We calculated the mean nearest-neighbour distance and surface energy of 13 films that contain antimony with PBEsol, using VASP 6.6.1. The table shows the results.

```
crystal,crystal structure,film,mean nearest-neighbour distance (Å),surface energy (J/m²)
NaSbO3(11-20),R-3,8.0 Å,2.02,1.139
Al3SbAsP(010),Cm,8.2 Å,2.42,0.736
NbSb2(110),C2/m,10.0 Å,2.82,1.274
Al4SbAs2P(11-20),R3m,10.2 Å,2.44,0.703
Al3Ga2Sb2As3(11-20),R3m,6.2 Å,2.51,0.661
LaSb(001),rock salt,16.1 Å,3.19,0.579
AlGaInSb3(100),Imm2,6.6 Å,2.70,0.562
InAlSb2(11-20),R3m,11.2 Å,2.70,0.515
NaLiSb2Se4(010),Cm,14.3 Å,2.63,0.216
CaZn2Sb2(11-20),P-3m1,8.8 Å,2.74,0.539
Sn2SbBr(11-20),P-6m2,8.5 Å,2.95,0.370
In2SbAs(11-20),P3m1,4.4 Å,2.64,0.365
Ba2BiSb2(001),Immm,10.0 Å,3.29,0.710
```

Ba2BiSb2(001) has the largest mean nearest-neighbour distance in the table, 3.29 Å, and NaSbO3(11-20) has the smallest, 2.02 Å. For these crystals, knowing the surface energy says little about the mean nearest-neighbour distance.